# Calculated onset of strong absorption, minimum direct gap and effective electron mass for crystals of four elements

The following data cover 6 crystals of four elements. For each, the table gives the onset of strong absorption, minimum direct gap and effective electron mass, calculated with mTASK in VASP. Before these calculations, the structures had been relaxed with another method, r2SCAN.

| crystal | structure | onset of absorption above 10 per μm (eV) | minimum direct gap (eV) | electron mass (mₑ) |
|---|---|---|---|---|
| CaMg2AsN | P4/mmm | 2.7 | 1.442 | 0.15 |
| CaMg2PN | P4/mmm | 2.8 | 1.718 | 0.19 |
| CaMg2BiN | P4/mmm | 2.1 | 0.872 | 0.09 |
| Ga2TeSeS | Cc | 3.7 | 3.174 | 0.50 |
| SrCaZr2O6 | P4/mmm | 6.0 | 4.962 | 0.54 |
| CaMg2SbN | P4/mmm | 2.1 | 1.250 | 0.17 |

Broadly, the minimum direct gap follows the onset of strong absorption: a higher onset of strong absorption mostly goes with a larger minimum direct gap.

Not all crystals in this list are known to be makeable, and calculations like these cannot settle that. Some exist only on paper.